## Elastic constant C33, minimum optical phonon frequency, elastic constant C13 and elastic constant C44 for a set of crystals that contain nitrogen

For 14 crystals that contain nitrogen, the elastic constant C33, minimum optical phonon frequency, elastic constant C13 and elastic constant C44 were calculated with rev-vdW-DF2, using CP2K 2026.2, and are given in the following table.

```
crystal            C33 (GPa)  min. optical phonon at Γ (cm⁻¹)  C13 (GPa)  C44 (GPa)
TiNbCN (P4/mmm)       643.57                              236      134.5      164.9
HfNbCN (P4/mmm)       576.35                              175      120.8      145.7
YAlN2 (R-3m)          406.75                              159       86.6       99.5
TaNbN (P4/nmm)        404.64                               99      184.0       88.5
ScInN2 (R-3m)         343.76                              127       93.5       81.4
ScGaN2 (R-3m)         406.10                              132       92.7       77.0
YAl2InN4 (P-42m)      211.98                              133      123.5       61.2
YGaN2 (R-3m)          323.00                               68       90.3       55.3
ScInN2 (P3m1)         161.24                              117       97.8       46.0
InN (wurtzite)        210.26                               80       78.0       44.4
InBSbN (P3m1)         202.53                               64       28.8       26.1
ScNbBr2N2 (P-6m2)      41.87                               52       21.4       14.5
ScNbN2Cl2 (P-6m2)      39.69                               60       20.2       14.1
LiCSN (R3m)            66.80                               95       11.9        2.8
```

Of all crystals listed, TiNbCN has the highest minimum optical phonon frequency (236 cm⁻¹) and ScNbBr2N2 the lowest (52 cm⁻¹). A higher minimum optical phonon frequency goes, as a rule, with a higher elastic constant C44.

An exception is YAl2InN4 compared with TaNbN. Although YAl2InN4 has the higher minimum optical phonon frequency, 133 cm⁻¹ against 99 cm⁻¹, its elastic constant C44 of 61.2 GPa is lower than the 88.5 GPa of TaNbN. A mean minimum optical phonon frequency of 169 cm⁻¹ is found for the 3 crystals that contain carbon, and one of 99 cm⁻¹ for the rest.